## Crystals that contain iridium: volume per atom and density

We calculated volume per atom and density for 7 crystals that contain iridium with rev-vdW-DF2, using VASP, and put the results in the table below. Just to be clear, the mean atomic mass comes from the formula, not from the calculations.

```
crystal           volume per atom (Å³)  mean atomic mass (u)  density (g/cm³)
GaIrO4 (I4_1md)                   10.5                  54.3            8.575
VIr3O6 (R3)                       10.9                  72.4           11.032
InIrO4 (I4_1md)                   12.0                  61.8            8.580
NiIrSi2 (Pmc2_1)                  13.3                  76.8            9.586
MnIrBr6 (C2/c)                    26.8                  90.8            5.630
IrTe6Cl3 (R-3c)                   29.2                 106.4            6.050
IrTe6I3 (R-3c)                    34.4                 133.9            6.464
```

Roughly speaking, crystals with a larger volume per atom tend to have a higher mean atomic mass too. It doesn't hold for InIrO4 compared with VIr3O6. Its volume per atom is larger (12.0 Å³ against 10.9 Å³), yet its mean atomic mass, at 61.8 u, is lower than that of VIr3O6, at 72.4 u. Of all the crystals listed, IrTe6I3 comes out with the largest volume per atom, 34.4 Å³, while GaIrO4 has the smallest, 10.5 Å³. Averaged over the 3 crystals that contain oxygen, volume per atom comes to 11.1 Å³. For all the others it's 25.9 Å³.